## Minimum direct gap, shear modulus and bulk modulus of crystals of four elements: calculated values

I calculated the minimum direct gap, shear modulus and bulk modulus of 15 crystals of four elements with PBEsol, using VASP, and the values are collected below.

| crystal | structure | minimum direct gap (eV) | shear modulus (GPa) | bulk modulus (GPa) |
|---|---|---|---|---|
| LiIn3P2Te2 | P-4m2 | 0.7 | 16 | 40.99 |
| SiGe2SnO8 | P2/m | 1.7 | 128 | 231.53 |
| MgZn2Cd3O6 | P31m | 0.3 | 25 | 117.92 |
| LiBiTeSe | Pmn2_1 | 1.0 | 15 | 29.79 |
| Al5InAs3P3 | Cm | 1.6 | 40 | 75.82 |
| ZrSi2GeO8 | C2/m | 3.0 | 137 | 253.33 |
| NaLiB2C2 | P-6m2 | 1.0 | 123 | 147.86 |
| Li4YTaO6 | C2 | 4.0 | 43 | 105.51 |
| La2AlGaO6 | P4/mmm | 3.5 | 123 | 201.54 |
| MgCdSi2P4 | I-4 | 1.3 | 36 | 79.79 |
| Ba2HfPbO6 | I4/m | 2.3 | 47 | 143.19 |
| Cs2PdBr3Cl | Amm2 | 1.5 | 6 | 10.06 |
| MgZn3CdSe5 | Imm2 | 1.2 | 22 | 58.55 |
| MgSc4ZnSe8 | F-43m | 0.4 | 22 | 64.93 |
| Zn3CdSe2S2 | Cmm2 | 1.2 | 26 | 67.53 |

At the top of the range in shear modulus is ZrSi2GeO8 with 137 GPa, at the bottom Cs2PdBr3Cl with 6 GPa. Broadly, the shear modulus rises with the bulk modulus across the table, though not in every case.

One exception is MgZn2Cd3O6: its bulk modulus is higher than that of Al5InAs3P3 (117.92 GPa against 75.82 GPa), yet its shear modulus is lower (25 GPa against 40 GPa). For the 3 crystals that contain silicon, the shear modulus averages 100 GPa, while the others average 42 GPa.